Films with (010) faces and their work function and surface energy

I ran PBEsol calculations in Quantum ESPRESSO 7.5 for 7 films with (010) faces. The table gives their work function and surface energy.

```
crystal	crystal structure	film	work function (eV)	surface energy (J/m²)
MgZn2CdO4(010)	Amm2	3.9 Å	5.7	2.649
Zr3HfNbN5(010)	Imm2	4.5 Å	2.9	1.613
LiTaO3(010)	Cmcm	15.1 Å	5.4	3.168
PdSi(010)	Pnma	3.4 Å	4.6	1.561
PdPtSi(010)	Amm2	14.9 Å	4.8	2.036
AlInBi2(010)	Amm2	6.0 Å	4.4	0.308
NiPdSi2(010)	Pmc2_1	17.5 Å	4.4	2.022
```

Crystals with a higher surface energy mostly have a larger work function as well. It is a tendency, not a strict rule. Compare Zr3HfNbN5(010) with AlInBi2(010). Zr3HfNbN5(010) has the higher surface energy of the two, 1.613 J/m² against 0.308 J/m². Its work function is still smaller, 2.9 eV against 4.4 eV. The surface energy of LiTaO3(010) is the highest here, 3.168 J/m². The surface energy of AlInBi2(010) is the lowest, 0.308 J/m².